Using SIESTA 5.4.2 with LDA, the maximum atomic spin moments were calculated for 16 crystals that contain aluminium, and the results are collected below. The crystal structures had been relaxed beforehand with PBEsol. Mean atomic mass is included as a quantity fixed by the formula, independent of the calculations.

| crystal | structure | mean atomic mass (u) | max. spin moment of an atom (μB) |
|---|---|---|---|
| TiTa8AlC6 | P-6m2 | 99.66 | 0.00 |
| MnAlNiAu | Pmmm | 84.40 | 3.05 |
| MnAlPd2 | I4/mmm | 73.69 | 3.61 |
| MnAl5Co2PtIr | Pm | 69.50 | 1.01 |
| MnAl2FeSn2 | P-4m2 | 67.03 | 1.77 |
| AlCoRu | Cmcm | 62.33 | 1.31 |
| Ti2TaAl3Co6 | Pmm2 | 59.27 | 0.00 |
| Al6CoNiRu4 | Cmmm | 56.98 | 0.17 |
| Al2Co2NiAg | P-4m2 | 56.40 | 1.80 |
| ZrMn6Al3As3 | P-6m2 | 55.89 | 1.90 |
| AlCo2Cu2 | Imm2 | 54.39 | 1.42 |
| AlCo2Cu | P4/mmm | 52.10 | 0.57 |
| AlFe3 | Fm-3m | 48.63 | 2.33 |
| Al4CoNi2Rh | P4/mmm | 48.39 | 0.23 |
| Al5Co3 | Im-3m | 38.96 | 0.00 |
| TiAlO3 | R3c | 24.57 | 0.86 |

Within this set, the mean atomic mass shows no consistent dependence on the maximum atomic spin moment. A mean maximum atomic spin moment of 2.27 μB is found for the 5 entries that contain manganese, as against 0.79 μB for the others.